### Elastic constant C44, band gap and Young's modulus for a set of crystals that contain germanium

Calculations with SIESTA at the optB88-vdW level furnish the elastic constant C44, band gap and Young's modulus of the 6 crystals that contain germanium collected in the following table.

```
crystal	C44 (GPa)	band gap (eV)	Young's modulus (GPa)
HfGeN2 (P4/mmm)	59	0.00	220
Ge2SeS (R-3m)	59	0.22	103
Mg2Ge (antifluorite)	43	0.44	103
ZnGeN2 (R-3m)	82	0.49	295
GeO2 (P4_2/mnm)	115	0.56	265
Sc4GeTe7 (P-3m1)	23	0.58	61
```

A higher elastic constant C44 tends to accompany a higher Young's modulus in this table. The tendency does not hold for GeO2 and ZnGeN2. Although the elastic constant C44 of GeO2 is higher (115 GPa as against 82 GPa), its Young's modulus of 265 GPa is lower than the 295 GPa of ZnGeN2. At 115 GPa, the elastic constant C44 of GeO2 is the highest in the table, whereas that of Sc4GeTe7, at 23 GPa, is the lowest.